**Volume per atom, density and density of states near the Fermi level for a set of crystals of four elements**

We used GPAW 26.7.0 with PBE+D3(BJ) to calculate the volume per atom, density and density of states near the Fermi level of 9 crystals of four elements. The table shows the values.

| crystal | volume per atom (Å³) | density (g/cm³) | DOS within 0.2 eV of the Fermi level (states/eV per atom) |
|---|---|---|---|
| MgCuPBr (R3m) | 19.972 | 4.131 | 0.3 |
| ZrMoTeS3 (P3m1) | 20.339 | 5.592 | 0.6 |
| NbInP2I2 (P2/m) | 25.908 | 5.592 | 0.5 |
| TiMoSe3S (P3m1) | 19.598 | 5.829 | 0.2 |
| In3SbTe3Se3 (Pm) | 27.593 | 6.535 | 0.2 |
| AuSbPBr (P3m1) | 25.440 | 7.011 | 0.4 |
| Hf2TaSe3S3 (P3m1) | 21.781 | 7.378 | 0.3 |
| ZrHf2Te3Se3 (Cm) | 26.646 | 7.394 | 0.2 |
| WMoBr2N2 (P-6m2) | 14.477 | 8.939 | 0.7 |

No clear relation between the volume per atom and the density is apparent in these data. Density is the mean atomic mass divided by the volume per atom. With mass in u and volume in Å³, multiplying by 1.6605 gives g/cm³. Averaged over the 3 crystals that contain phosphorus, the density is 5.578 g/cm³. The other crystals average 6.944 g/cm³. The highest density in the table is that of WMoBr2N2, 8.939 g/cm³. The lowest is that of MgCuPBr, 4.131 g/cm³.